## Table of minimum direct gaps for crystals of space group Pm that contain selenium

Here we list 6 crystals of space group Pm that contain selenium together with their minimum direct gaps. The values are results of PBE calculations that we run in FLEUR MaX-R8.1. A relaxation with PBEsol provides the crystal structures for these calculations. The column for mean atomic mass comes from the formula alone.

```
crystal	mean atomic mass (u)	minimum direct gap (eV)
Ga4SeS3	56.76	2.029
Zn4SeS3	54.58	1.886
In4SeS3	79.30	1.441
Na2Sb2TeSe3	81.75	1.020
Cd4SeS3	78.10	0.977
Cd4Te2SeS	101.98	0.185
```

Ga4SeS3 shows the largest minimum direct gap in the table, at 2.029 eV, while Cd4Te2SeS has the smallest, at 0.185 eV. In most cases, a higher mean atomic mass goes together with a smaller minimum direct gap. One departure is seen for Ga4SeS3, whose mean atomic mass of 56.76 u is higher than the 54.58 u of Zn4SeS3, while its minimum direct gap of 2.029 eV is larger than the 1.886 eV of Zn4SeS3.